# Data set on lanthanum-doped crystals, with change in volume per atom, substitution energy and distance to the site's neighbours

Listed are 10 lanthanum-doped crystals with their change in volume per atom, substitution energy and distance to the site's neighbours, as calculated in VASP 6.6.1 with PBE.

```
crystal,crystal structure,defect,change in volume (%),substitution energy (eV),mean distance to neighbours (Å)
ZrSiC2,P6_3mc,"La-doped, cell of 32 atoms",2.097,2.72,2.362
YB6,Pm-3m,"La-doped, cell of 56 atoms",0.532,-1.09,3.024
CeB6,Pm-3m,"La-doped, cell of 28 atoms",0.731,-0.30,3.034
YSb,rock salt,"La-doped, cell of 32 atoms",1.103,-0.10,3.174
Y5Ir3,P4/ncc,"La-doped, cell of 32 atoms",0.740,0.50,3.182
Li,bcc,"La-doped, cell of 54 atoms",1.873,0.81,3.263
YMg,CsCl type,"La-doped, cell of 32 atoms",0.688,0.04,3.342
BaCuRuAs2,I-4m2,"La-doped, cell of 25 atoms",-2.500,-0.07,3.357
RbCu4S3,P4/mmm,"La-doped, cell of 32 atoms",-5.561,-1.44,3.559
Ba5Si3,P4/ncc,"La-doped, cell of 32 atoms",-1.499,-0.08,3.704
```

On the whole, a larger change in volume per atom went with a higher substitution energy in this table. Against this tendency, La-doped CeB6 had a larger change in volume per atom than La-doped BaCuRuAs2 (0.731 % and −2.500 %) but a lower substitution energy (−0.30 eV and −0.07 eV). In substitution energy, the table spanned −1.44 eV (La-doped RbCu4S3) to 2.72 eV (La-doped ZrSiC2). All defects were treated as neutral, with energies referred to atoms exchanged with the pure elements.